Calculations with rSCAN in GPAW gave the minimum direct gaps shown here. The table contains 12 crystals that contain germanium. Before these calculations, all structures were relaxed with r2SCAN. Unlike the other columns, the mean atomic mass is fixed by the formula.

<table>
<tr><th>crystal</th><th>mean atomic mass (u)</th><th>minimum direct gap (eV)</th></tr>
<tr><td>Si2GeO6 (C222)</td><td>25.0</td><td>5.45</td></tr>
<tr><td>HfSiGeO6 (P2)</td><td>41.7</td><td>5.20</td></tr>
<tr><td>TiSiGeO6 (P2)</td><td>27.2</td><td>4.81</td></tr>
<tr><td>Hf4SiGeSn2O16 (P-4m2)</td><td>54.5</td><td>3.99</td></tr>
<tr><td>Li2MoGeO6 (R-3)</td><td>27.8</td><td>2.78</td></tr>
<tr><td>Si5Ge (P3m1)</td><td>35.5</td><td>1.74</td></tr>
<tr><td>CsGeBr3 (cubic perovskite)</td><td>89.1</td><td>0.72</td></tr>
<tr><td>ZnCuAgGeS4 (I-4)</td><td>54.7</td><td>0.70</td></tr>
<tr><td>Si7Ge (P-43m)</td><td>33.7</td><td>0.59</td></tr>
<tr><td>Si4GeSn (P3m1)</td><td>50.6</td><td>0.58</td></tr>
<tr><td>GeSnSeS (R3m)</td><td>75.6</td><td>0.43</td></tr>
<tr><td>Ge3Te2Se (P-3m1)</td><td>92.0</td><td>0.25</td></tr>
</table>

The largest value of the minimum direct gap is 5.45 eV, for Si2GeO6. The smallest is 0.25 eV, for Ge3Te2Se. A larger minimum direct gap tends to go with a lower mean atomic mass. The rule does not hold for every pair.

Against the trend, the mean atomic mass of Hf4SiGeSn2O16 is higher than that of Si7Ge, at 54.5 u against 33.7 u. This holds although the minimum direct gap of Hf4SiGeSn2O16 is larger, at 3.99 eV against 0.59 eV. Likewise, HfSiGeO6 runs against the tendency when compared with Li2MoGeO6. Its minimum direct gap of 5.20 eV is larger than the 2.78 eV of Li2MoGeO6. Its mean atomic mass of 41.7 u is higher than the 27.8 u of Li2MoGeO6. Among the crystals, 5 contain oxygen. Their mean minimum direct gap is 4.45 eV, against 0.72 eV for the rest.